# Computed density of states near the Fermi level, density and volume per atom of crystals that contain selenium

The table holds calculated density of states near the Fermi level, density and volume per atom. It covers 6 crystals that contain selenium. The method is mBEEF, and the program is VASP 6.6.1. The column of mean atomic mass comes from the chemical formula alone.

| crystal | DOS within 0.2 eV of the Fermi level (states/eV per atom) | density (g/cm³) | mean atomic mass (u) | volume per atom (Å³) |
|---|---|---|---|---|
| HgSe (rock salt) | 0.52 | 9.8 | 140 | 23.619 |
| InAuSe2 (R-3m) | 0.46 | 8.9 | 117 | 21.917 |
| InAgSe2 (R-3m) | 0.19 | 6.9 | 95 | 22.896 |
| InCuSe2 (R-3m) | 0.45 | 6.9 | 84 | 20.327 |
| Sc2GeTe2Se2 (R-3m) | 0.70 | 4.4 | 82 | 31.311 |
| ZnSe (rock salt) | 0.28 | 6.2 | 72 | 19.254 |

Crystals with a higher density of states near the Fermi level mostly have a larger volume per atom as well. InCuSe2 and InAgSe2 are one exception to this. The density of states near the Fermi level of InCuSe2 is higher (0.45 states/eV per atom against 0.19 states/eV per atom). Its volume per atom is smaller (20.327 Å³ against 22.896 Å³). The density of states near the Fermi level ranges from 0.19 states/eV per atom for InAgSe2 to 0.70 states/eV per atom for Sc2GeTe2Se2.